**Calculated formation energy and band gap of crystals of space group R32 that contain carbon**

This table holds calculated formation energy and band gap for 8 crystals of space group R32 that contain carbon. The calculations used PBE and were run in CP2K. Mean atomic mass comes from the chemical formula, not from the calculations.

| crystal | formation energy (eV/atom) | band gap (eV) | mean atomic mass (u) |
|---|---|---|---|
| Mg2SiCO6 | −2.243 | 4.22 | 18.47 |
| BaCO3 | −2.201 | 4.17 | 39.47 |
| W2MoC3 | −0.234 | 0.00 | 83.28 |
| Ca2SiCO6 | −2.484 | 3.75 | 21.62 |
| CO2 | −0.720 | 5.66 | 14.67 |
| Nb3CN2 | −0.924 | 0.00 | 53.12 |
| V3CN2 | −0.882 | 0.00 | 32.14 |
| Ta3CN2 | −0.979 | 0.00 | 97.15 |

The mean band gap is 4.45 eV for crystals that contain oxygen, of which there are 4. For the rest it is 0.00 eV. A higher mean atomic mass tends to go with a smaller band gap. This is a tendency, not a strict rule. An exception: BaCO3 has a higher mean atomic mass than Ca2SiCO6 (39.47 u against 21.62 u), yet its band gap of 4.17 eV is larger than the 3.75 eV of Ca2SiCO6.